Below are effective hole mass and minimum direct gap for 18 crystals of three elements. The values come from PBE+D3 calculations run in SIESTA. Structures come from an earlier relaxation with PBEsol.

| crystal | structure | hole mass (mₑ) | minimum direct gap (eV) |
|---|---|---|---|
| CsSrCl3 | Cmcm | 1.619 | 5.63 |
| MgSiN2 | Pna2_1 | 1.394 | 4.64 |
| Al3InO6 | R3 | 2.241 | 3.81 |
| AlGa3O6 | R3 | 1.520 | 3.48 |
| Sr2SnO4 | I4/mmm | 1.335 | 3.19 |
| Ge2SiN4 | P2_1/m | 1.323 | 2.89 |
| Ga4GeO8 | C2/m | 3.126 | 2.24 |
| NaBS2 | P2_1/c | 0.756 | 2.05 |
| Zn5SeS4 | R3m | 0.423 | 1.97 |
| MgZnO2 | P3m1 | 1.061 | 1.77 |
| Ga3AsP2 | P3m1 | 0.178 | 1.34 |
| Ba2CaAs2 | Cmc2_1 | 0.456 | 1.03 |
| Ga8AsP7 | Cm | 0.212 | 1.02 |
| GaAlAs2 | P3m1 | 0.181 | 0.88 |
| In8AsP7 | Cm | 0.139 | 0.67 |
| Al8AsP7 | Cm | 0.310 | 0.66 |
| Al2In3As5 | Imm2 | 0.337 | 0.56 |
| MgHg4S5 | I-4m2 | 0.133 | 0.30 |

Sorting by effective hole mass brings out a trend. A larger effective hole mass generally means a larger minimum direct gap. Against the trend, Ga4GeO8 has a larger effective hole mass than MgSiN2, 3.126 mₑ against 1.394 mₑ, and a minimum direct gap that is smaller, 2.24 eV against 4.64 eV. Al8AsP7 0.310 mₑ, Ga8AsP7 0.212 mₑ, In8AsP7 0.139 mₑ. Down the group, the effective hole mass falls at each step. Of all entries, Ga4GeO8 shows the largest effective hole mass (3.126 mₑ) and MgHg4S5 the smallest (0.133 mₑ).